In this table you will find 12 crystals that contain gallium. I computed their minimum direct gaps with revPBE, running Quantum ESPRESSO. These values rest on structures that had already been relaxed, using PBE rather than the present method. I have included the mean atomic mass, but it was not calculated in the same sense as the other columns. It comes from the formula alone.

```
crystal	mean atomic mass (u)	minimum direct gap (eV)
Ga6As5P (Cm)	69	0.465
Ga2TeS2 (I4_1md)	66	2.137
Ga3As2P (P3m1)	65	0.595
AlGaIn2N4 (Pm)	48	0.778
InGaZnO4 (R3m)	45	1.242
LuAlGa2O6 (Cm)	44	2.847
AlGaIn2O6 (R3)	42	2.081
LuAl2GaO6 (R3)	39	4.033
Ga2O3 (R-3c)	37	2.792
ScGa3O6 (Cm)	35	2.729
Al2GaInO6 (R3)	33	3.223
Al3GaB2N6 (P3m1)	21	3.643
```

As a rough rule, the higher the mean atomic mass, the smaller the minimum direct gap, with some exceptions. Not every pair fits. For Ga2TeS2 and AlGaIn2N4 the mean atomic mass is 66 u and 48 u, the minimum direct gap 2.137 eV and 0.778 eV, so Ga2TeS2 has the larger minimum direct gap in spite of its higher mean atomic mass. Here is another case that does not fit. Compared with ScGa3O6, LuAlGa2O6 has the higher mean atomic mass, 44 u against 35 u, and still its minimum direct gap is larger: 2.847 eV as opposed to 2.729 eV. Ga2TeS2 and Ga3As2P have nearly the same mean atomic mass (66 u and 65 u), but their minimum direct gap differs clearly: 2.137 eV against 0.595 eV.